For 12 crystals that contain indium, we compute the elastic constant C33, elastic constant C13 and elastic constant C12 with PET-MAD-S 1.6, using UPET 0.3.1, and collect the results in the table below.

```
crystal       structure  C33 (GPa)  C13 (GPa)  C12 (GPa)
GaIn2As3           P3m1        115      31.73         38
Ga6InSb7            R3m         96      23.69         28
InTlBi2          P4/mmm         39      20.11         33
YSc2InN4           P4mm        265     104.17         68
Ga3In2Sb4P          R3m        101      27.55         29
Ga2In4Sb3As3       P3m1        103      29.18         31
AlInTe2            R-3m         50      27.08         28
InAgAuSn           P3m1        120      47.09         69
Ga4In2Sb4AsP       P3m1        107      25.77         33
GaIn2SbN2          P3m1        105      13.23         70
GaInS3         P6_3/mmc        142      47.71         82
In4Au3P7            R3m        118      53.84         68
```

The elastic constant C33 and the elastic constant C12 mostly rise together: a higher elastic constant C33 usually comes with a higher elastic constant C12. Compared with GaIn2SbN2, YSc2InN4 goes against the trend. It has a higher elastic constant C33, 265 GPa instead of 105 GPa, and still its elastic constant C12 of 68 GPa is lower than the 70 GPa of GaIn2SbN2. For the elastic constant C12, we find a mean of 34 GPa among the 3 crystals that contain arsenic and a mean of 53 GPa among the others. With an elastic constant C33 of 107 GPa for Ga4In2Sb4AsP and 105 GPa for GaIn2SbN2, the two crystals are almost equal in this respect, yet the elastic constant C12 is 33 GPa for Ga4In2Sb4AsP and 70 GPa for GaIn2SbN2.